The elastic constant C13, bulk modulus and formation energy of crystals of space group P3m1

For 10 crystals of space group P3m1 we compute the elastic constant C13, bulk modulus and formation energy with PBEsol, using VASP 6.6.1, and collect the results in the table below.

| crystal | C13 (GPa) | bulk modulus (GPa) | formation energy (eV/atom) |
|---|---|---|---|
| Al3AsN2 | 93.8 | 124.41 | -0.78 |
| ZnCdNiSn | 62.1 | 77.89 | -0.04 |
| GaB2SbP2 | 44.3 | 108.30 | 0.04 |
| AlIn2AsP2 | 38.6 | 68.16 | -0.27 |
| MgZn2CdSe4 | 37.6 | 55.76 | -0.75 |
| Cd2TeSe | 32.4 | 45.91 | -0.45 |
| In3Sb2P | 28.5 | 48.07 | -0.07 |
| Ga4SbAs3 | 27.9 | 63.33 | -0.23 |
| Ga3InSb3As | 24.9 | 50.54 | -0.10 |
| LiGaS2 | 21.9 | 42.94 | -0.92 |

As a rule, though not without exception, the crystals with the higher bulk modulus also show the higher elastic constant C13. Ga4SbAs3 and Cd2TeSe depart from the trend. With a bulk modulus of 63.33 GPa, Ga4SbAs3 exceeds Cd2TeSe (45.91 GPa), yet the elastic constant C13 of Ga4SbAs3, 27.9 GPa, is lower than that of Cd2TeSe, 32.4 GPa. Among these crystals, Al3AsN2 has the highest elastic constant C13, 93.8 GPa, and LiGaS2 the lowest, 21.9 GPa.